# Table: outward shift of the neighbours, defect formation energy and maximum shift of a host atom of aluminium vacancies in crystals that contain carbon

For 9 aluminium vacancies in crystals that contain carbon, the table lists outward shift of the neighbours, defect formation energy and maximum shift of a host atom. These are calculated values, obtained with PBE in VASP 6.6.1.

| crystal | crystal structure | defect | mean outward shift of neighbours (Å) | defect formation energy (eV) | max. shift of a host atom (Å) |
|---|---|---|---|---|---|
| CaAl2GeC | P3m1 | Al vacancy (4-fold site), cell of 29 atoms | 0.29 | 0.660 | 0.42 |
| Al4C3 | R-3m | Al vacancy (1-fold site), cell of 27 atoms | 0.20 | 4.195 | 0.30 |
| ZrHfAl4C5 | R3m | Al vacancy (site 4 of 4), cell of 32 atoms | 0.14 | 5.595 | 0.15 |
| Hf2AlW2C3 | P-3m1 | Al vacancy, cell of 47 atoms | 0.02 | 2.531 | 0.14 |
| HfNbAlC | P-3m1 | Al vacancy, cell of 31 atoms | -0.01 | 3.142 | 0.09 |
| HfNb3Al2C2 | P3m1 | Al vacancy (next to 6 Al and 6 Nb), cell of 31 atoms | -0.02 | 3.041 | 0.08 |
| Nb2AlC | P6_3/mmc | Al vacancy, −0.75% biaxial strain in the (0001) plane, cell of 31 atoms | -0.01 | 3.252 | 0.07 |
| Hf4Al2CN | P-3m1 | Al vacancy, cell of 31 atoms | -0.01 | 3.044 | 0.05 |
| Mo2AlC | P6_3/mmc | Al vacancy, cell of 31 atoms | 0.00 | 2.320 | 0.05 |

The table suggests that the outward shift of the neighbours tends to be larger in crystals whose maximum shift of a host atom is larger, at least as a rule. The trend breaks down for the Al vacancy in HfNb3Al2C2 and the Al vacancy in Mo2AlC. Although the Al vacancy in HfNb3Al2C2 has the larger maximum shift of a host atom of the two (0.08 Å and 0.05 Å), its outward shift of the neighbours is smaller than that of the Al vacancy in Mo2AlC (-0.02 Å and 0.00 Å). The defects are all neutral, and their energies refer to atoms exchanged with the pure elements.